**Calculated maximum atomic spin moments for a set of crystals of space group P4/mmm**

For 16 crystals of space group P4/mmm, the maximum atomic spin moments listed in the table are results of calculations carried out with VASP at the r2SCAN level. Structural relaxation preceded the calculations and was performed with PBE+U. The mean atomic mass requires no calculation, since it is fixed by the formula of each crystal.

```json
[
  {"crystal": "BaLaNi2O5", "mean atomic mass (u)": 52.6, "max. spin moment of an atom (μB)": 1.4},
  {"crystal": "Ba2YFe3O8", "mean atomic mass (u)": 47.1, "max. spin moment of an atom (μB)": 3.9},
  {"crystal": "RbLuV2O7", "mean atomic mass (u)": 43.1, "max. spin moment of an atom (μB)": 0.0},
  {"crystal": "Cs2BaV4O12", "mean atomic mass (u)": 42.0, "max. spin moment of an atom (μB)": 0.0},
  {"crystal": "Sr2YNi3O8", "mean atomic mass (u)": 40.6, "max. spin moment of an atom (μB)": 1.2},
  {"crystal": "Rb3Fe2CoF9", "mean atomic mass (u)": 39.9, "max. spin moment of an atom (μB)": 3.8},
  {"crystal": "BaSr3V4O12", "mean atomic mass (u)": 39.8, "max. spin moment of an atom (μB)": 1.1},
  {"crystal": "Cs2SrV4O12", "mean atomic mass (u)": 39.4, "max. spin moment of an atom (μB)": 0.0},
  {"crystal": "BaSr4V5O15", "mean atomic mass (u)": 39.3, "max. spin moment of an atom (μB)": 1.2},
  {"crystal": "Sr2YV3O8", "mean atomic mass (u)": 38.9, "max. spin moment of an atom (μB)": 1.9},
  {"crystal": "K3MnAg2F9", "mean atomic mass (u)": 37.3, "max. spin moment of an atom (μB)": 4.3},
  {"crystal": "Cs2CaV4O12", "mean atomic mass (u)": 36.9, "max. spin moment of an atom (μB)": 0.0},
  {"crystal": "K3NiCu2F9", "mean atomic mass (u)": 31.6, "max. spin moment of an atom (μB)": 1.8},
  {"crystal": "K4FeCuF8", "mean atomic mass (u)": 30.6, "max. spin moment of an atom (μB)": 3.8},
  {"crystal": "K2MgCoF6", "mean atomic mass (u)": 27.5, "max. spin moment of an atom (μB)": 2.7},
  {"crystal": "KCa2V3O10", "mean atomic mass (u)": 27.0, "max. spin moment of an atom (μB)": 0.0}
]
```

K2MgCoF6 and KCa2V3O10 have nearly the same mean atomic mass, 27.5 u and 27.0 u, but clearly different maximum atomic spin moments, 2.7 μB and 0.0 μB. Knowing the mean atomic mass of a crystal in this set says little about its maximum atomic spin moment, since the two vary without any evident pattern. Averaged over the 3 crystals that contain iron, the maximum atomic spin moment is 3.8 μB, while the other crystals average 1.2 μB.